Crystals that contain gallium: band gaps

Values of band gaps for 12 crystals that contain gallium are given below. They were computed with VASP 6.6.1 using LDA. Before the property calculations, each structure was relaxed with r2SCAN. Unlike the other columns, mean atomic mass does not come from the calculations but from the formula.

| crystal | structure | band gap (eV) | mean atomic mass (u) |
|---|---|---|---|
| Al2Ga3InSb6 | Cm | 0.0 | 92 |
| GaIn2As3 | P3m1 | 0.0 | 87 |
| La2Ga8Co | P4/mmm | 0.0 | 81 |
| LaGa5Co | P4/mmm | 0.0 | 78 |
| Ga4In3P7 | R3m | 0.6 | 60 |
| Ga2AsN | Cm | 0.4 | 57 |
| GaInCu2W4O16 | C2 | 0.8 | 54 |
| GaIn3O6 | R3 | 1.4 | 51 |
| Ga7InN8 | P3m1 | 1.5 | 45 |
| ZnGa2GeN4 | I-42m | 1.7 | 42 |
| ZnGa2SiN4 | I-42m | 2.6 | 36 |
| V2GaInO8 | P-1 | 1.8 | 35 |

Mean band gap: 1.6 eV for the 4 crystals that contain nitrogen, 0.6 eV for the rest. Mean atomic mass and band gap tend to move in opposite directions across the table. The tendency does not hold for Ga4In3P7 compared with Ga2AsN. Although Ga4In3P7 has the higher mean atomic mass (60 u, against 57 u for Ga2AsN), its band gap of 0.6 eV is larger than the 0.4 eV of Ga2AsN.

Band gaps from LDA generally underestimate measured values.